## Work function, density of states near the Fermi level and net spin moment per atom for a set of films with (10-10) faces

We calculate the work function, density of states near the Fermi level and net spin moment per atom of 17 films with (10-10) faces. We use PBE and run the calculations in Quantum ESPRESSO. The table below shows the results.

| crystal | crystal structure | film | work function (eV) | DOS within 0.2 eV of the Fermi level (states/eV per atom) | net moment per atom (μB) |
|---|---|---|---|---|---|
| MnTe(10-10) | NiAs type | 7.3 Å | 4.61 | 0.6 | 2.06 |
| MnBi(10-10) | NiAs type | 11.2 Å | 4.28 | 0.5 | 1.80 |
| FeNi(10-10) | R-3m | 5.1 Å | 4.52 | 1.1 | 1.78 |
| FePd(10-10) | R-3m | 5.5 Å | 4.44 | 0.9 | 1.67 |
| Cr3Sb2P(10-10) | – | 10 Å, P at the surface | 4.61 | 0.6 | 1.47 |
| Co2Pd(10-10) | CdI2 type | 4.6 Å | 4.67 | 1.0 | 1.37 |
| MnZnTe2(10-10) | – | 11 Å, Te at the surface | 4.81 | 0.4 | 1.20 |
| CoPd(10-10) | R-3m | 6.2 Å | 4.81 | 1.2 | 1.14 |
| Fe2Si(10-10) | P-3m1 | 10.2 Å | 4.62 | 0.7 | 1.05 |
| FeBC(10-10) | P6_3mc | 4.7 Å | 4.68 | 0.5 | 0.87 |
| CoCu(10-10) | NiAs type | 6.5 Å | 4.81 | 1.0 | 0.84 |
| FeGe(10-10) | P6/mmm | 15.7 Å | 4.48 | 0.8 | 0.80 |
| Ni3Pt(10-10) | – | 9 Å, Pt at the surface | 5.46 | 1.7 | 0.59 |
| NiPd(10-10) | R-3m | 6.2 Å | 4.89 | 1.6 | 0.54 |
| Nb2MoN3(10-10) | – | 8 Å, Mo at the surface | 3.76 | 0.5 | 0.20 |
| Hf2CrN3(10-10) | P-3m1 | 5.5 Å | 3.51 | 0.4 | 0.15 |
| Ti9Ta2(10-10) | – | 14 Å, Ta at the surface | 3.89 | 1.2 | 0.06 |

At the top of the net spin moment per atom scale stands MnTe(10-10), with 2.06 μB. At the bottom stands Ti9Ta2(10-10), with 0.06 μB. In this table the net spin moment per atom and the density of states near the Fermi level show no clear relation. A similar net spin moment per atom does not mean a similar density of states near the Fermi level. MnBi(10-10) has 1.80 μB and FeNi(10-10) has 1.78 μB, but the density of states near the Fermi level is 0.5 states/eV per atom for MnBi(10-10) and 1.1 states/eV per atom for FeNi(10-10).